## Computed mean nearest-neighbour distances of crystals that contain gallium

Listed below are 8 crystals that contain gallium together with their mean nearest-neighbour distances. The values come from PBEsol calculations performed in SIESTA. Of the quantities listed, the mean atomic mass is the one determined by the formula and not by the calculations.

| crystal | mean nearest-neighbour distance (Å) | mean atomic mass (u) |
|---|---|---|
| GaCuSi2O6 (R3) | 1.82 | 29 |
| Al3GaP4 (Pm) | 2.37 | 34 |
| ScGaN2 (P3m1) | 1.99 | 36 |
| ScGaBi2O6 (R-3) | 2.09 | 63 |
| Ga2SbP (R3m) | 2.45 | 73 |
| BaGaGeF (P4/nmm) | 2.64 | 75 |
| GaIn2As2P (P3m1) | 2.53 | 80 |
| GaIn5As5P (Cm) | 2.55 | 87 |

Taken as a whole, the entries with a higher mean atomic mass also show a larger mean nearest-neighbour distance in most cases. A case that does not fit is the comparison of ScGaN2 (mean atomic mass 36 u, mean nearest-neighbour distance 1.99 Å) with Al3GaP4 (mean atomic mass 34 u, mean nearest-neighbour distance 2.37 Å), where the higher mean atomic mass is accompanied by a smaller mean nearest-neighbour distance. Among the crystals listed, BaGaGeF has the largest mean nearest-neighbour distance, at 2.64 Å, while GaCuSi2O6 has the smallest, at 1.82 Å.